The table lists mean nearest-neighbour distance, density and formation energy for 17 crystals of space group P-3m1 that contain selenium, calculated with rVV10 in VASP. The mean atomic mass is given by the formula rather than calculated.

| crystal | mean nearest-neighbour distance (Å) | density (g/cm³) | mean atomic mass (u) | formation energy (eV/atom) |
|---|---|---|---|---|
| MoTeSe | 2.6470 | 6.974 | 101 | −0.351 |
| WSnSe2S2 | 2.6045 | 6.424 | 87 | −0.303 |
| NbTeSe | 2.7284 | 6.512 | 100 | −0.542 |
| Ge2Sb2Se5 | 2.8590 | 5.488 | 87 | −0.264 |
| Zr3Se2S4 | 2.6198 | 4.289 | 62 | −1.564 |
| TaSnSe2S2 | 2.6305 | 6.210 | 87 | −0.588 |
| ReSnSe2S2 | 2.5971 | 6.469 | 88 | −0.192 |
| HfVSe2S2 | 2.5594 | 5.762 | 75 | −1.035 |
| ZrTeSe | 2.8163 | 5.717 | 99 | −1.065 |
| W2Te3Se | 2.7142 | 9.032 | 138 | −0.064 |
| ZrSn3Se8 | 2.7705 | 5.540 | 90 | −0.550 |
| V3Se2S4 | 2.4068 | 4.316 | 49 | −0.860 |
| Sn3Se2S4 | 2.6688 | 4.796 | 71 | −0.410 |
| ReTeSe | 2.6281 | 8.909 | 131 | 0.139 |
| Mo3Se2S4 | 2.4823 | 5.468 | 64 | −0.591 |
| Ge3Se2S4 | 2.5073 | 4.327 | 56 | −0.198 |
| Si2SeS3 | 2.3711 | 3.264 | 39 | −0.490 |

In this table, a larger mean nearest-neighbour distance usually comes with a higher mean atomic mass. The tendency fails for Ge2Sb2Se5 compared with ReTeSe. Its mean nearest-neighbour distance is larger (2.8590 Å against 2.6281 Å), but its mean atomic mass is lower (87 u against 131 u). Zr3Se2S4 and ReTeSe have nearly the same mean nearest-neighbour distance (2.6198 Å and 2.6281 Å) but clearly different mean atomic masses (62 u and 131 u).